## Computed defect formation energy, maximum shift of a host atom, density of states near the Fermi level and outward shift of the neighbours for iridium vacancies

The defect formation energy, maximum shift of a host atom, density of states near the Fermi level and outward shift of the neighbours of 10 iridium vacancies are given below. Each value is a calculated result. The calculations used r2SCAN in VASP 6.6.1.

| crystal | crystal structure | defect | defect formation energy (eV) | max. shift of a host atom (Å) | DOS within 0.4 eV of the Fermi level (states/eV per atom) | mean outward shift of neighbours (Å) |
|---|---|---|---|---|---|---|
| PtIrMo6 | Pm-3 | Ir vacancy, cell of 31 atoms | 3.17 | 0.073 | 0.96 | −0.07 |
| IrRu5 | R32 | Ir vacancy, cell of 23 atoms | 3.08 | 0.052 | 0.90 | −0.03 |
| HfIr3 | Cu3Au type | Ir vacancy, cell of 31 atoms | 1.89 | 0.049 | 0.74 | −0.01 |
| IrRe3 | I4/mmm | Ir vacancy, cell of 31 atoms | 3.21 | 0.071 | 0.73 | −0.05 |
| Ir3W | P6_3/mmc | Ir vacancy, cell of 23 atoms | 2.45 | 0.075 | 0.54 | −0.03 |
| TiIrSi2 | Pmc2_1 | Ir vacancy, cell of 31 atoms | 1.78 | 1.031 | 0.51 | −0.15 |
| Sc4Ir7Si6 | Im-3m | Ir vacancy (6-fold site), cell of 33 atoms | 5.76 | 0.098 | 0.44 | 0.10 |
| Ir2RuWO8 | Cmm2 | Ir vacancy (site 2 of 2), cell of 23 atoms | 1.21 | 0.270 | 0.43 | 0.14 |
| TiIr2WO8 | Cmm2 | Ir vacancy (site 2 of 2), cell of 23 atoms | 0.81 | 0.315 | 0.38 | 0.07 |
| Al3Cu3Ir2 | P3m1 | Ir vacancy (next to 4 Al and 7 Cu), cell of 31 atoms | 1.63 | 0.255 | 0.37 | −0.09 |

The largest maximum shift of a host atom belongs to the Ir vacancy in TiIrSi2, with 1.031 Å. The smallest belongs to the Ir vacancy in HfIr3, with 0.049 Å. Crystals with a higher density of states near the Fermi level mostly have a smaller maximum shift of a host atom. This is a tendency, not a strict rule. An exception: the Ir vacancy in TiIrSi2 has a density of states near the Fermi level of 0.51 states/eV per atom, above the 0.37 states/eV per atom of the Ir vacancy in Al3Cu3Ir2. Its maximum shift of a host atom, 1.031 Å, is larger than the 0.255 Å of the Ir vacancy in Al3Cu3Ir2. We treat neutral defects only. Atoms are exchanged with the pure elements in the energies given.